For 10 crystals with the fluorite structure, the maximum zone-centre phonon frequency without LO shift and lattice parameter a were calculated with vdW-DF-cx in SIESTA 5.4.2, and the results are collected in the table. Mean atomic masses are given for reference. They follow from the chemical formulas and are not results of the calculations.

| crystal | mean atomic mass (u) | max. phonon at Γ, no LO shift (cm⁻¹) | a (Å) |
|---|---|---|---|
| ZrSe2 | 83.1 | 165.35 | 6.5727 |
| TiSi2 | 34.7 | 302.39 | 5.9531 |
| RuSi2 | 52.4 | 266.75 | 5.6836 |
| NiSi2 | 38.3 | 332.32 | 5.4397 |
| CoSi2 | 38.4 | 352.11 | 5.3564 |
| SnO2 | 50.2 | 518.49 | 5.1525 |
| ZrO2 | 41.1 | 567.96 | 5.0866 |
| MgF2 | 20.8 | 395.46 | 4.9955 |
| LuH2 | 59.0 | 1246.46 | 4.9695 |
| TiO2 | 26.6 | 581.15 | 4.8002 |

As a rule, a larger lattice parameter a goes with a lower maximum zone-centre phonon frequency without LO shift, though the pattern is not strict. TiSi2 and RuSi2 go against this tendency. The lattice parameter a of TiSi2 is larger (5.9531 Å against 5.6836 Å), while its maximum zone-centre phonon frequency without LO shift is higher: 302.39 cm⁻¹ against 266.75 cm⁻¹. Taking the 4 crystals that contain silicon as a group, their mean maximum zone-centre phonon frequency without LO shift is 313.39 cm⁻¹. The remaining crystals average 579.14 cm⁻¹. Of the crystals in the table, LuH2 has the highest maximum zone-centre phonon frequency without LO shift at 1246.46 cm⁻¹, and ZrSe2 has the lowest, at 165.35 cm⁻¹.